## Calculated Young's modulus, Poisson's ratio and minimum direct gap of crystals of two elements

Values of Young's modulus, Poisson's ratio and minimum direct gap were computed with rev-vdW-DF2 in VASP for 8 crystals of two elements. They are listed below.

```
crystal,structure,Young's modulus (GPa),Poisson's ratio,minimum direct gap (eV)
As2O3,Fd-3m,26.3,0.193,4.05
SO2,Aea2,13.9,0.272,3.21
HgCl2,R-3m,11.5,0.414,2.02
TlI,Cmcm,19.3,0.305,2.00
InI,Cmcm,22.9,0.265,1.24
ZrSe2,CdI2 type,58.5,0.208,1.00
AlSb,wurtzite,70.4,0.270,0.97
ZnO,P4_2/mnm,89.1,0.381,0.76
```

Of all crystals in the table, As2O3 has the largest minimum direct gap, at 4.05 eV. ZnO has the smallest, at 0.76 eV. A higher Young's modulus usually goes together with a smaller minimum direct gap in this table. One exception is As2O3. Its Young's modulus is higher than that of HgCl2 (26.3 GPa against 11.5 GPa), but its minimum direct gap, 4.05 eV, is larger than that of HgCl2, 2.02 eV. The 3 crystals that contain oxygen have a mean minimum direct gap of 2.67 eV. For the others, the mean is 1.45 eV.